## Calculated formation energy and minimum optical phonon frequency across crystals that contain silicon

The formation energy and minimum optical phonon frequency of 10 crystals that contain silicon fill the table below. None of these numbers is measured. VASP 6.6.1 computes them all with LDA.

```
crystal,formation energy (eV/atom),min. optical phonon at Γ (cm⁻¹)
TiSi7C8 (P3m1),-0.2109,63.23
NiRu3Si8 (Pm-3m),-0.3743,-85.30
WMo2Si6 (C222),-0.4945,171.20
HfTiSi2 (Pmmm),-0.5640,69.14
FeSi (P2_13),-0.7118,216.01
Si4SnC5 (R3m),0.0526,100.63
YIr2Si2 (I4/mmm),-1.1340,111.14
Si3Ge (P2/m),0.0071,76.86
Ta2Si (I4/mcm),-0.5729,109.38
ZrSiO4 (I4_1md),-3.3063,-124.58
```

FeSi has the highest minimum optical phonon frequency in the table, 216.01 cm⁻¹, while ZrSiO4 has the lowest, −124.58 cm⁻¹. This set of crystals reveals no clear connection between the formation energy and the minimum optical phonon frequency. The phonon table follows a common convention: it writes imaginary frequencies as negative values. Any such value signals that the structure is not stable as it stands.